The table lists the density, elastic constant C12 and Young's modulus of 9 crystals of space group F-43m. All values were calculated with PBEsol in VASP 6.6.1.

| crystal | density (g/cm³) | C12 (GPa) | Young's modulus (GPa) |
|---|---|---|---|
| NbMnAlCo | 7.644 | 140 | 287.75 |
| CaHfZnIr | 10.799 | 97 | 95.86 |
| TiTaAlW | 11.421 | 170 | 158.88 |
| HfAl2Ru | 8.963 | 163 | 101.98 |
| CsRbHfI6 | 5.094 | 9 | 15.07 |
| PtTeS | 7.969 | 36 | 57.48 |
| ZnTeO4 | 2.706 | 62 | 20.66 |
| Li2TlCd | 7.171 | 34 | 47.96 |
| CsRbZrI6 | 4.690 | 9 | 14.83 |

- At the top of the range in Young's modulus stands NbMnAlCo, with 287.75 GPa. At the bottom stands CsRbZrI6, with 14.83 GPa.
- Most crystals with a higher elastic constant C12 also have a higher Young's modulus. The rule is not strict.
- The tendency fails for TiTaAlW and NbMnAlCo. Of the two, TiTaAlW has the higher elastic constant C12, with 170 GPa against 140 GPa. But the Young's modulus of TiTaAlW is lower: 158.88 GPa against 287.75 GPa.
- The 3 crystals that contain aluminium have a mean Young's modulus of 182.87 GPa. For the others, the mean is 41.98 GPa.